## Calculated mean nearest-neighbour distance, density and minimum optical phonon frequency for crystals of two elements

This table holds calculated mean nearest-neighbour distance, density and minimum optical phonon frequency for 12 crystals of two elements. The calculations used rigid-ion Morse and were run in LAMMPS. The mean atomic mass is fixed by the formula of each crystal, so it is not an output of the calculations.

| crystal | structure | mean nearest-neighbour distance (Å) | mean atomic mass (u) | density (g/cm³) | min. optical phonon at Γ (cm⁻¹) |
|---|---|---|---|---|---|
| SiO2 | P6_222 | 1.6012 | 20.0 | 2.4 | −76.57 |
| SiO2 | P6_422 | 1.6012 | 20.0 | 2.4 | −75.83 |
| Cu2O | Pn-3m | 1.8491 | 47.7 | 6.1 | −32.34 |
| SiO2 | C222_1 | 1.5992 | 20.0 | 2.2 | 33.30 |
| SnO2 | P4_2/nmc | 1.9893 | 50.2 | 7.1 | 76.70 |
| ZnO | wurtzite | 1.9616 | 40.7 | 5.8 | 111.02 |
| ZrO2 | P4_2/mnm | 2.0910 | 41.1 | 5.3 | 145.42 |
| MgO | wurtzite | 1.9858 | 20.2 | 2.8 | 160.10 |
| Sc2O3 | R3m | 2.0784 | 27.6 | 3.6 | 162.50 |
| ZrO2 | Pbcn | 2.0804 | 41.1 | 5.4 | 181.47 |
| TiO2 | I4_1/amd | 1.9195 | 26.6 | 3.9 | 258.05 |
| SnO2 | fluorite | 2.1962 | 50.2 | 7.7 | 269.92 |

The highest minimum optical phonon frequency in the table belongs to SnO2 (fluorite) (269.92 cm⁻¹), the lowest to SiO2 (P6_222) (−76.57 cm⁻¹). Crystals with a higher minimum optical phonon frequency mostly have a larger mean nearest-neighbour distance as well. Against this trend, TiO2 has a mean nearest-neighbour distance of 1.9195 Å, which is smaller than the 2.0910 Å of ZrO2 (P4_2/mnm), although its minimum optical phonon frequency of 258.05 cm⁻¹ is higher than the 145.42 cm⁻¹ of ZrO2 (P4_2/mnm). Any negative frequency in this table is an imaginary frequency. Its presence means that the structure is not stable in its current form.